## Ionisation energy, surface energy and band gap across a set of films that contain zinc

Using Quantum ESPRESSO with PBEsol, the ionisation energy, surface energy and band gap were calculated for 10 films that contain zinc. The table below shows what came out.

| crystal | crystal structure | film | ionisation energy (eV) | surface energy (J/m²) | band gap (eV) |
|---|---|---|---|---|---|
| ZnCl2(100) | Pna2_1 | 9.6 Å | 7.12 | 0.297 | 3.22 |
| ZnSe(110) | zinc blende | 4.0 Å | 5.79 | 0.341 | 2.43 |
| Zn4HgS5(11-20) | R3m | 3.8 Å | 5.99 | 0.343 | 2.25 |
| ZnCd3Se3S(010) | Cm | 6.2 Å | 5.87 | 0.320 | 1.88 |
| Zn2CdSe3(11-20) | P3m1 | 6.1 Å | 5.66 | 0.381 | 1.73 |
| ZnTe(110) | zinc blende | 12.8 Å | 5.13 | 0.338 | 1.66 |
| Zn2SeS(10-10) | P6_3mc | 10.1 Å | 5.53 | 0.507 | 1.59 |
| Zn2Cd2TeSe3(010) | Cm | 8.4 Å | 5.55 | 0.242 | 1.59 |
| Zn3Hg2Te5(100) | I-4m2 | 6.6 Å | 4.91 | 0.282 | 0.96 |
| ZnO(001) | rock salt | 10.7 Å | 5.16 | 0.754 | 0.80 |

There is a tendency in the table: where the ionisation energy is higher, the band gap is usually larger as well. It is a tendency, not a strict law, so some crystals may not follow it. One exception is given by Zn2SeS(10-10) and ZnTe(110), with values of ionisation energy of 5.53 eV and 5.13 eV and values of band gap of 1.59 eV and 1.66 eV. Here the crystal with the higher ionisation energy, Zn2SeS(10-10), has the smaller band gap. The ionisation energy spans a range from 4.91 eV for Zn3Hg2Te5(100) up to 7.12 eV for ZnCl2(100). These are the lowest and highest values in the table.